UPET 0.3.1 calculations with PET-MAD-S 1.6+D3(BJ) give the density and mean nearest-neighbour distance listed here for 10 crystals of space group P4/mmm that contain fluorine. The mean atomic mass follows directly from the composition and was not calculated.

| crystal | density (g/cm³) | mean nearest-neighbour distance (Å) | mean atomic mass (u) |
|---|---|---|---|
| Cs2CdCl2F2 | 4.202 | 2.6286 | 69.59 |
| Rb4SrSe2F2 | 2.702 | 2.8617 | 69.49 |
| Rb5PF2 | 3.033 | 2.8335 | 62.04 |
| Rb2CdCl2F2 | 3.479 | 2.5621 | 56.03 |
| K2CdCl2F2 | 2.826 | 2.5242 | 42.79 |
| Na2CdCl2F2 | 2.724 | 2.4688 | 38.18 |
| SrCaF4 | 3.835 | 2.4021 | 33.95 |
| CaF2 | 3.217 | 2.3656 | 26.02 |
| K2AlF5 | 2.642 | 2.0413 | 25.02 |
| Na2CaOF2 | 2.401 | 2.2687 | 23.34 |

A larger mean nearest-neighbour distance is mostly found in crystals whose mean atomic mass is higher. The trend fails for Cs2CdCl2F2 against Rb4SrSe2F2. Mean atomic mass: 69.59 u and 69.49 u. Mean nearest-neighbour distance: 2.6286 Å and 2.8617 Å. So Cs2CdCl2F2 has the higher mean atomic mass, yet its mean nearest-neighbour distance is smaller. The mean nearest-neighbour distance is largest for Rb4SrSe2F2, at 2.8617 Å, and smallest for K2AlF5, at 2.0413 Å. Na2CdCl2F2 2.4688 Å, K2CdCl2F2 2.5242 Å, Rb2CdCl2F2 2.5621 Å, Cs2CdCl2F2 2.6286 Å: only one element changes, down the group, and the mean nearest-neighbour distance grows with each step.